Below are calculated values of the mean nearest-neighbour distance and work function for 8 films with (0001) faces. The method is PBEsol, and the program is GPAW.

| crystal | crystal structure | film | mean nearest-neighbour distance (Å) | work function (eV) |
|---|---|---|---|---|
| ZnGa2(0001) | – | 7 Å, Ga at the surface | 2.612 | 3.784 |
| Co(0001) | – | 8 Å, Co at the surface | 2.398 | 5.134 |
| VSi2(0001) | P6_422 | 4.2 Å | 2.434 | 4.380 |
| CrW2Sn6(0001) | – | 7 Å, W at the surface | 2.805 | 4.399 |
| LaAl3(0001) | P6_3/mmc | 9.2 Å | 2.856 | 3.288 |
| LuAl3(0001) | P6_3/mmc | 9.2 Å | 2.827 | 4.078 |
| BaGe2Sn(0001) | – | 8 Å, Ge at the surface | 2.913 | 3.190 |
| Ti3Cu2(0001) | – | 12 Å, Cu at the surface | 2.635 | 3.727 |

At the top of the range in work function stands Co(0001), with 5.134 eV. At the bottom stands BaGe2Sn(0001), with 3.190 eV. Most crystals with a larger work function have a smaller mean nearest-neighbour distance. The rule is not strict. Compare CrW2Sn6(0001) with ZnGa2(0001). The work function is larger for CrW2Sn6(0001) (4.399 eV) than for ZnGa2(0001) (3.784 eV). Still, the mean nearest-neighbour distance of CrW2Sn6(0001) is larger, at 2.805 Å against 2.612 Å.